Crystals that contain hafnium: calculated density and mean nearest-neighbour distance

In the table, calculated values of the density and mean nearest-neighbour distance are given for 15 crystals that contain hafnium. The calculations were performed with UPET 0.3.1 at the PET-MAD-S 1.6 level. The column for the mean atomic mass is given by the formula and does not depend on the calculations. It should be kept in mind that the synthesis of all these crystals is not demonstrated by such calculations, and some are known only on paper.

| crystal | structure | mean atomic mass (u) | density (g/cm³) | mean nearest-neighbour distance (Å) |
|---|---|---|---|---|
| SrHfTiPbO6 | Pmm2 | 62 | 7.7 | 2.0607 |
| Zr2HfTiO8 | Cmmm | 45 | 6.1 | 2.0214 |
| HfV3N4 | R-3m | 48 | 8.5 | 2.0953 |
| HfNiSn | half-Heusler | 119 | 10.6 | 2.6266 |
| HfSi2GeO8 | C2/m | 36 | 6.5 | 1.8211 |
| HfNbSi | P3m1 | 100 | 8.7 | 2.5717 |
| ZrHfB2 | P4/mmm | 73 | 8.4 | 2.4322 |
| HfS2 | P2_1/c | 81 | 6.6 | 2.5277 |
| Hf3Mo3CN5 | P2/m | 75 | 11.4 | 2.1555 |
| ZrHfC2 | P4/mmm | 73 | 9.5 | 2.3387 |
| Hf2VN3 | P-3m1 | 75 | 11.7 | 2.1804 |
| HfTa2C3 | I4/mmm | 96 | 13.9 | 2.2320 |
| HfTiC2 | P4/mmm | 63 | 9.1 | 2.2500 |
| HfNbO4 | P-4m2 | 56 | 8.6 | 2.0509 |
| HfTiRu2O8 | P2/m | 46 | 7.0 | 1.9832 |

Where the mean atomic mass is higher, the density is mostly higher too. Not every pair fits. For HfS2 the mean atomic mass is 81 u and the density is 6.6 g/cm³. For HfTiC2 they are 63 u and 9.1 g/cm³. The density of HfS2 is lower, although its mean atomic mass is higher. Although heavier atoms are found in HfS2 than in HfTiC2, HfS2 is the less dense of the two. This is explained by the space the atoms occupy: the volume per atom is 20.328 Å³ for HfS2 against 11.433 Å³ for HfTiC2. As density is the mean atomic mass divided by the volume per atom, the larger volume outweighs the heavier atoms. An exception is likewise recorded for HfNbSi relative to Hf3Mo3CN5. The higher mean atomic mass belongs to HfNbSi, at 100 u against 75 u, yet a density of 8.7 g/cm³ is obtained for HfNbSi, which is lower than the 11.4 g/cm³ of Hf3Mo3CN5. The volume per atom of HfNbSi is 18.985 Å³, against 10.982 Å³ for Hf3Mo3CN5. Because density is the mean atomic mass divided by the volume per atom, this larger volume makes HfNbSi the less dense crystal, even though its atoms are the heavier. The 4 crystals that contain carbon have a mean density of 11.0 g/cm³, while the mean for the others is 8.2 g/cm³.